These are my LDA results from VASP for 8 crystals that contain gallium, listing the formation energy, estimated Vickers hardness and elastic constant C12 of each.

```
crystal      structure  formation energy (eV/atom)  estimated Vickers hardness (GPa)  C12 (GPa)
GaB2PN2          I-4m2                      -0.526                              25.9       41.7
GaAlN2            P3m1                      -1.270                              17.7      141.7
GaN        zinc blende                      -0.806                              16.9      159.2
Ga3As2P          I-4m2                      -0.342                               7.4       28.4
Al2GaSbP2         P3m1                      -0.304                               5.7       46.8
Ga3As2P           P3m1                      -0.343                               7.4       47.0
Ga2InN3           P3m1                      -0.529                              12.6      111.7
Al3Ga2As5          R3m                      -0.406                               6.4       46.9
```

- The elastic constant C12 ranges from 28.4 GPa for Ga3As2P (I-4m2) up to 159.2 GPa for GaN.
- The elastic constant C12 and the formation energy run against each other fairly well: a higher elastic constant C12 mostly means a lower formation energy, with some exceptions.
- It doesn't hold for every pair. For Ga3As2P (P3m1) I get an elastic constant C12 of 47.0 GPa and a formation energy of -0.343 eV/atom, for GaB2PN2 an elastic constant C12 of 41.7 GPa and a formation energy of -0.526 eV/atom, so Ga3As2P (P3m1) has the higher elastic constant C12 but its formation energy is higher.
- The 4 crystals that contain phosphorus have a mean elastic constant C12 of 41.0 GPa, the others one of 114.9 GPa.